## Computed transverse speed of sound, bulk modulus and volume per atom of selected crystals of space group P-6m2

This table gives calculated values of the transverse speed of sound, bulk modulus and volume per atom for 9 crystals of space group P-6m2. All calculations were carried out with r2SCAN in the unnamed code.

| crystal | transverse speed of sound (km/s) | bulk modulus (GPa) | volume per atom (Å³) |
|---|---|---|---|
| CrMoCN | 5.6 | 361.0 | 9.14 |
| W2MoC3 | 4.6 | 389.8 | 10.39 |
| TaNb3N4 | 4.7 | 339.9 | 10.64 |
| Zr2HfNbN4 | 4.2 | 278.6 | 11.56 |
| Sc2GaN3 | 4.1 | 174.5 | 12.61 |
| Al3Cd | 2.5 | 77.8 | 17.58 |
| InCu2Sb | 2.1 | 88.0 | 18.66 |
| SrCdSi | 2.6 | 47.1 | 27.07 |
| BaAlSi | 3.3 | 51.4 | 27.90 |

The highest transverse speed of sound here is that of CrMoCN, 5.6 km/s, and the lowest is found for InCu2Sb, 2.1 km/s. On the whole, the volume per atom is smaller where the transverse speed of sound is higher.

BaAlSi and Al3Cd go against this tendency. The transverse speed of sound is higher for BaAlSi (3.3 km/s) than for Al3Cd (2.5 km/s), whereas the volume per atom of BaAlSi, 27.90 Å³, is larger than that of Al3Cd, 17.58 Å³. Of the crystals in the table, 4 contain nitrogen. Their mean transverse speed of sound is 4.7 km/s, whereas that of the rest is 3.0 km/s.